### Mean nearest-neighbour distance, density and band gap in a set of crystals of four elements

For 9 crystals of four elements, the mean nearest-neighbour distance, density and band gap were obtained from TPSS calculations carried out with VASP 6.6.1, and the results are collected in the following table. Mean atomic masses are fixed by the chemical formula and therefore require no calculation.

```
crystal            mean nearest-neighbour distance (Å)  density (g/cm³)  mean atomic mass (u)  band gap (eV)
Rb2KAlF6 (Fm-3m)                                2.1690              3.4                    35          6.936
Sc2AlGaO6 (R3)                                  1.9460              4.5                    28          4.805
ScAlGa2O6 (R3)                                  1.9290              5.1                    31          3.943
Al2Ga3InN6 (Pm)                                 1.9334              5.4                    38          1.470
TaNbVN3 (P3)                                    2.0329              9.2                    61          0.000
AlGa3As2N2 (P3m1)                               2.1020              5.2                    52          0.000
Al6Co2RhRu3 (Cm)                                2.5144              7.4                    57          0.000
FeCoNi4Pt2 (Pmmm)                               2.5693             12.7                    92          0.000
Al2In2Sb3N (Cmm2)                               2.3236              5.3                    83          0.000
```

As a rule, those crystals whose mean atomic mass is higher also have a mean nearest-neighbour distance that is larger. An exception is TaNbVN3 compared with Rb2KAlF6. Its mean atomic mass is higher: 61 u versus 35 u. Its mean nearest-neighbour distance is smaller: 2.0329 Å versus 2.1690 Å.